The table covers 9 carbon vacancies in crystals that contain carbon. Their defect formation energy and density of states near the Fermi level were obtained from calculations with PBE in VASP.

```
crystal     crystal structure                                                                 defect  defect formation energy (eV)  DOS within 0.4 eV of the Fermi level (states/eV per atom)
ScNbC2                   R-3m  C vacancy, −0.5% biaxial strain in the (0001) plane, cell of 27 atoms                           0.4                                                       0.24
Mo3PC2                    R32                                            C vacancy, cell of 23 atoms                           1.7                                                       0.46
Hf2Ti3C2N3                R3m                    C vacancy (next to 3 Hf and 3 Ti), cell of 39 atoms                           1.4                                                       0.35
Zr2NbMoC4                C2/m              C vacancy (next to 2 Mo, 1 Nb and 3 Zr), cell of 31 atoms                          -0.1                                                       0.35
Si6SnC                    R3m                                            C vacancy, cell of 31 atoms                          -0.9                                                       0.22
Si3C                    P-4m2                                            C vacancy, cell of 31 atoms                           2.1                                                       0.21
Ta2Nb2C3                  R3m                              C vacancy (site 3 of 3), cell of 27 atoms                           0.7                                                       0.38
HfTa3WC5                  R3m                              C vacancy (site 1 of 5), cell of 29 atoms                           0.9                                                       0.34
Hf2Al4C5                 R-3m                    C vacancy (next to 3 Al and 3 Hf), cell of 32 atoms                           1.1                                                       0.14
```

The C vacancy in Mo3PC2 marks the upper end of the density of states near the Fermi level range with 0.46 states/eV per atom, and the C vacancy in Hf2Al4C5 the lower end with 0.14 states/eV per atom. There is no clear relation between defect formation energy and density of states near the Fermi level in this table. The energies refer to neutral defects and to atoms taken from or given to the pure elements.